**Lattice parameter a and lattice parameter b in crystals of space group C222 that contain silver**

Here we compare 11 crystals of space group C222 that contain silver. We calculate their lattice parameter a and lattice parameter b with PBEsol, using VASP 6.6.1. The formula gives the mean atomic mass directly, independent of the calculations.

```
crystal,mean atomic mass (u),a (Å),b (Å)
AgAuBi8,198,6.61,13.04
AgSn8Sb,118,6.49,12.36
AgAuPb8,196,6.88,12.07
Mg3CuAg4,71,5.55,8.55
Al8Cu3Ag,43,4.93,8.56
NiAgSn8,112,6.41,11.44
Mg3Cu3Ag2,60,5.45,8.17
Ga8AgPt,86,5.46,11.67
CoAgSn8,112,6.42,11.35
AgAuSn8,125,6.50,11.68
Mg3Ag5,77,5.65,8.62
```

The mean atomic mass and the lattice parameter b mostly go up together in this table. The tendency fails for CoAgSn8 against Ga8AgPt: the mean atomic mass of CoAgSn8 is higher (112 u versus 86 u), and still its lattice parameter b is smaller (11.35 Å versus 11.67 Å).